Results for crystals of space group R-3: band gap and volume per atom

We report the band gap and volume per atom of 15 crystals of space group R-3. All values were computed with PBE in SIESTA 5.4.2.

```json
[
  {"crystal": "Li8VO6", "band gap (eV)": 0.000, "volume per atom (Å³)": 8.5},
  {"crystal": "Ba2LaIrO6", "band gap (eV)": 0.000, "volume per atom (Å³)": 16.1},
  {"crystal": "Ti3CN", "band gap (eV)": 0.000, "volume per atom (Å³)": 11.7},
  {"crystal": "Zr3CN", "band gap (eV)": 0.000, "volume per atom (Å³)": 15.1},
  {"crystal": "Hf3CN", "band gap (eV)": 0.000, "volume per atom (Å³)": 14.5},
  {"crystal": "NiPtF6", "band gap (eV)": 1.007, "volume per atom (Å³)": 12.4},
  {"crystal": "ZnPtF6", "band gap (eV)": 1.990, "volume per atom (Å³)": 12.9},
  {"crystal": "Si3GeO8", "band gap (eV)": 2.130, "volume per atom (Å³)": 8.0},
  {"crystal": "MgSnO3", "band gap (eV)": 2.202, "volume per atom (Å³)": 12.0},
  {"crystal": "Li2TaSbO6", "band gap (eV)": 2.508, "volume per atom (Å³)": 10.9},
  {"crystal": "Hf3GeO8", "band gap (eV)": 3.464, "volume per atom (Å³)": 11.1},
  {"crystal": "Ba2LaTaO6", "band gap (eV)": 3.598, "volume per atom (Å³)": 16.6},
  {"crystal": "KNbO3", "band gap (eV)": 3.826, "volume per atom (Å³)": 15.7},
  {"crystal": "RbSbF6", "band gap (eV)": 4.212, "volume per atom (Å³)": 17.3},
  {"crystal": "La2ScAlO6", "band gap (eV)": 4.287, "volume per atom (Å³)": 12.3}
]
```

At 17.3 Å³, RbSbF6 shows the largest volume per atom of the set. Si3GeO8 shows the smallest, with 8.0 Å³. We find no clear trend between the band gap and the volume per atom. The series Ti3CN 11.7 Å³, Zr3CN 15.1 Å³, Hf3CN 14.5 Å³ replaces one element by its heavier group neighbours. The volume per atom rises at some steps and falls at others. We separate the 3 crystals that contain lanthanum from the rest. Their mean volume per atom is 15.0 Å³, against 12.5 Å³ for the others.